This table covers 14 crystals that contain manganese. The columns give density of states near the Fermi level and maximum atomic spin moment, calculated with PBEsol+SOC in VASP. The structures used here come from a relaxation with PBEsol. That step came first. The mean atomic mass follows directly from the formula. It was not calculated.

| crystal | structure | mean atomic mass (u) | DOS within 0.2 eV of the Fermi level (states/eV per atom) | max. spin moment of an atom (μB) |
|---|---|---|---|---|
| Mn3Si | Pm-3n | 48.22 | 1.40 | 0.55 |
| BaMn2Al2 | I4/mmm | 60.23 | 1.32 | 3.29 |
| BaMn2In2 | I4/mmm | 95.37 | 1.07 | 3.72 |
| Mn3Sn | P6_3/mmc | 70.88 | 1.05 | 1.66 |
| SrMnNiAs2 | I-4m2 | 70.22 | 0.61 | 2.88 |
| MnB | Cmcm | 32.87 | 0.61 | 1.71 |
| MnAl | P4/mmm | 40.96 | 0.54 | 2.26 |
| MnAlCo2 | Heusler | 49.95 | 0.52 | 2.61 |
| MnGaNi2 | I4/mmm | 60.51 | 0.48 | 3.20 |
| MnInPd2 | Heusler | 95.65 | 0.47 | 3.86 |
| MnZnNiRh | Pmmm | 70.48 | 0.47 | 3.39 |
| MnGa4 | Im-3m | 66.77 | 0.45 | 0.58 |
| BaMn2Pb2 | I4/mmm | 132.32 | 0.41 | 3.65 |
| MnCoRhGe | F-43m | 72.35 | 0.30 | 3.32 |

- Crystals with a larger maximum atomic spin moment mostly have a higher mean atomic mass as well.
- BaMn2Al2 and Mn3Sn break the trend. The maximum atomic spin moment is larger for BaMn2Al2 (3.29 μB) than for Mn3Sn (1.66 μB). The mean atomic mass is lower for BaMn2Al2 (60.23 u) than for Mn3Sn (70.88 u).
- MnAl and MnGa4 form a further exception. MnAl has the larger maximum atomic spin moment (2.26 μB, with 0.58 μB for MnGa4). Its mean atomic mass is nevertheless lower (40.96 u, with 66.77 u for MnGa4).
- The maximum atomic spin moment is largest for MnInPd2 (3.86 μB) and smallest for Mn3Si (0.55 μB).